### Formation energy and maximum atomic spin moment for crystals that contain nickel

Quantum ESPRESSO 7.5 calculations with PBE gave the formation energy and maximum atomic spin moment of the 10 crystals that contain nickel tabulated below.

```
crystal      structure  formation energy (eV/atom)  max. spin moment of an atom (μB)
MgMn3Ni8Sn4      Pm-3m                     -0.2146                              3.58
MnFeNi4Pt2        C2/m                     -0.1889                              3.41
CrNiTe2          P-3m1                     -0.0667                              2.98
ZnFeNiAg          Pmm2                      0.1551                              2.81
FeNiPtRe          Pmmm                      0.0694                              2.21
Al5Co3Ni2        P-6m2                      0.0524                              1.85
Co2NiCu          P-6m2                      0.0740                              1.78
Sr2NiOsO6       P4/mmm                     -1.7037                              1.14
Ti4Al4NiCu3         Pm                     -0.3439                              0.82
ZnNi3Pt2          C2/m                     -0.1737                              0.52
```

In this table, the maximum atomic spin moment does not follow the formation energy in any clear way. Averaged over the 3 crystals that contain iron, the maximum atomic spin moment is 2.81 μB. Over the others it is 1.81 μB.